# Films with (001) faces with their computed electron affinity, ionisation energy and band gap

Here you will find 10 films with (001) faces with their electron affinity, ionisation energy and band gap, each value calculated using HSE06@PBE as implemented in GPAW 26.7.0. Be aware that the structures were not relaxed with the same method. The relaxation was done earlier with r2SCAN.

| crystal | crystal structure | film | electron affinity (eV) | ionisation energy (eV) | band gap (eV) |
|---|---|---|---|---|---|
| HfSnO4(001) | P2_1/m | 13.6 Å | 4.0 | 7.881 | 3.85 |
| SiGe2(001) | C2/c | 16.2 Å, H-capped | 3.4 | 4.754 | 1.37 |
| NaSbO2(001) | C2/c | 8.7 Å | 2.5 | 5.326 | 2.85 |
| MgInBr3(001) | Pnma | 22.7 Å | 3.5 | 6.148 | 2.64 |
| SiGeO4(001) | C2 | 19.0 Å | 4.4 | 9.490 | 5.06 |
| KHgSe(001) | C2/m | 21.7 Å | 2.3 | 3.629 | 1.34 |
| KNaTe(001) | Pnma | 18.5 Å | 1.5 | 4.037 | 2.57 |
| RbBSe3(001) | P2_1/c | 11.9 Å | 2.8 | 5.300 | 2.55 |
| YN(001) | rock salt | 17.2 Å | 2.6 | 3.946 | 1.32 |
| TaInO4(001) | P2/c | 7.8 Å | 3.5 | 7.841 | 4.34 |

As a rough rule in this set, the higher the ionisation energy, the larger the band gap, with some pairs breaking the pattern. There are exceptions, HfSnO4(001) among them. Its ionisation energy (7.881 eV) is higher than that of TaInO4(001) (7.841 eV), while its band gap (3.85 eV) is smaller than that of TaInO4(001) (4.34 eV). The 4 crystals that contain oxygen have a mean band gap of 4.03 eV. The others average 1.97 eV.